Films that contain silicon: minimum direct gap and ionisation energy

The table below gives calculated minimum direct gap and ionisation energy for 11 films that contain silicon, obtained with HSE06@PBE as implemented in GPAW. The crystal structures had been relaxed beforehand with LDA, not with the method used for these calculations.

```
crystal        crystal structure              film  minimum direct gap (eV)  ionisation energy (eV)
LiSi2N3(110)              Cmc2_1             4.6 Å                     4.76                   6.144
SiGe3(11-20)                 R3m  11.8 Å, H-capped                     1.50                   4.685
MgSiO3(11-20)                R-3             4.7 Å                     5.76                   7.979
HfSiC2(11-20)               P3m1             6.7 Å                     1.98                   4.150
SiGeSnN4(010)             P2_1/m             6.2 Å                     1.81                   6.685
Si2Ge3Sn(010)               Imm2  18.0 Å, H-capped                     1.06                   4.426
SiO2(001)               P4_12_12             6.9 Å                     5.60                   9.262
HfSiO4(010)                 Cmmm             6.5 Å                     4.08                   8.621
SiC(10-10)              wurtzite   8.0 Å, H-capped                     4.29                   5.609
ZrSiO4(110)             I4_1/amd             4.6 Å                     6.02                   9.014
SiGeN2O(010)                  Cc             5.6 Å                     3.45                   7.203
```

The largest minimum direct gap in the table belongs to ZrSiO4(110) (6.02 eV), and the smallest to Si2Ge3Sn(010) (1.06 eV). On the whole, minimum direct gap and ionisation energy rise together: where the minimum direct gap is larger, the ionisation energy tends to be higher as well. One counter-example is LiSi2N3(110), whose minimum direct gap of 4.76 eV is larger than the 4.08 eV of HfSiO4(010). Even so, its ionisation energy is lower, at 6.144 eV compared with 8.621 eV. The 4 crystals that contain germanium have a mean minimum direct gap of 1.96 eV. For the remaining entries the mean is 4.64 eV.